## Computed minimum direct gaps across crystals of space group Immm

Using GPAW with PBE0@PBE, we calculated the minimum direct gaps of 14 crystals of space group Immm. The results are tabulated here. Prior to these calculations, the geometries were relaxed using PBEsol. The formula alone determines the mean atomic mass listed in the table.

```
crystal	mean atomic mass (u)	minimum direct gap (eV)
Hf2SiSnO8	52.65	4.673
Zr2GeO6	39.01	3.198
Mg2ZnO3	27.00	5.964
Ca2MgF6	24.27	9.905
Si3GeO8	23.74	6.666
Si3SnO8	27.58	6.312
Li5BrCl4	25.64	7.669
HfSi2SnO8	40.11	5.178
SiGe3O8	31.16	4.932
Zr2HfO6	50.77	6.315
MgPb2Se2S	104.78	2.098
Ca2ZnF6	28.84	8.576
Li2PdO2	30.46	4.456
Si2GeSnO8	31.29	5.145
```

The largest minimum direct gap in the table belongs to Ca2MgF6 (9.905 eV), the smallest to MgPb2Se2S (2.098 eV). Where the minimum direct gap is larger, the mean atomic mass is usually lower. For Zr2HfO6 and Li2PdO2, the trend is reversed: 6.315 eV against 4.456 eV in minimum direct gap, but 50.77 u against 30.46 u in mean atomic mass, so the mean atomic mass of Zr2HfO6 is higher. Among the 10 crystals that contain oxygen, the mean minimum direct gap is 5.284 eV. For all others it is 7.062 eV.